**Ionisation energy, minimum direct gap and electron affinity of films with (11-20) faces that contain arsenic**

Here are the ionisation energy, minimum direct gap and electron affinity I got for 9 films with (11-20) faces that contain arsenic. All values were calculated in CP2K 2026.2 with PBE+D3(BJ). I used structures that had been relaxed beforehand with PBEsol.

```
crystal,crystal structure,film,ionisation energy (eV),minimum direct gap (eV),electron affinity (eV)
Al3AsP2(11-20),P3m1,3.9 Å,5.916,2.28,3.747
GaIn2As3(11-20),P3m1,4.2 Å,5.009,1.78,3.441
Mg2AsI(11-20),R3m,6.6 Å,5.012,1.48,3.543
Ga2InAs2P(11-20),P3m1,8.1 Å,5.039,1.31,3.913
In2SbAs(11-20),P3m1,6.7 Å,4.976,1.11,4.257
Al4SbAsP2(11-20),R3m,10.0 Å,4.999,0.78,4.613
LaZnAgAs2(11-20),P3m1,6.4 Å,3.807,0.51,3.449
In2AsN(11-20),P3m1,7.7 Å,4.885,0.48,4.490
Ga4InSbAs4(11-20),R3m,6.2 Å,4.744,0.42,4.536
```

- In terms of ionisation energy, Al3AsP2(11-20) was at the top with 5.916 eV and LaZnAgAs2(11-20) at the bottom with 3.807 eV.
- Crystals with a larger minimum direct gap mostly had a higher ionisation energy as well.
- GaIn2As3(11-20) and Ga2InAs2P(11-20) did not fit this. The minimum direct gap of GaIn2As3(11-20) was larger (1.78 eV against 1.31 eV), but its ionisation energy was lower, 5.009 eV against 5.039 eV.
- Taking only the 3 crystals that contain phosphorus, I got a mean ionisation energy of 5.318 eV. The others gave a mean of 4.739 eV.